### Table of crystals that contain selenium with their densities of states near the Fermi level

The table lists the densities of states near the Fermi level of 7 crystals that contain selenium, calculated with LDA (VWN) in FLEUR. Before these calculations, the crystal structures were relaxed with rVV10. The calculations do not produce the mean atomic mass. It follows from the formula.

```
crystal             DOS within 0.2 eV of the Fermi level (states/eV per atom)  mean atomic mass (u)
NbFeTe2Se2 (P-6m2)                                                      0.936                  93.6
NbFeSe2S2 (P-6m2)                                                       0.729                  61.8
ReMoSe3S (P3m1)                                                         0.614                  91.9
PtMoSe4 (P-6m2)                                                         0.570                 101.2
PtWSe4 (P2/m)                                                           0.560                 115.8
NbWSe4 (P-6m2)                                                          0.484                  98.8
PtSe2 (CdI2 type)                                                       0.249                 117.7
```

- The density of states near the Fermi level ranges from 0.249 states/eV per atom for PtSe2 to 0.936 states/eV per atom for NbFeTe2Se2.
- As a rule, the density of states near the Fermi level is lower where the mean atomic mass is higher.
- The tendency does not hold for NbFeTe2Se2 and NbFeSe2S2. Although NbFeTe2Se2 has a higher mean atomic mass (93.6 u against 61.8 u), its density of states near the Fermi level is higher than that of NbFeSe2S2 (0.936 states/eV per atom against 0.729 states/eV per atom).
- The 3 crystals that contain platinum have a mean density of states near the Fermi level of 0.460 states/eV per atom, the others a mean of 0.691 states/eV per atom.
- With 115.8 u and 117.7 u, PtWSe4 and PtSe2 almost match in mean atomic mass, yet they reach a density of states near the Fermi level of 0.560 states/eV per atom and 0.249 states/eV per atom.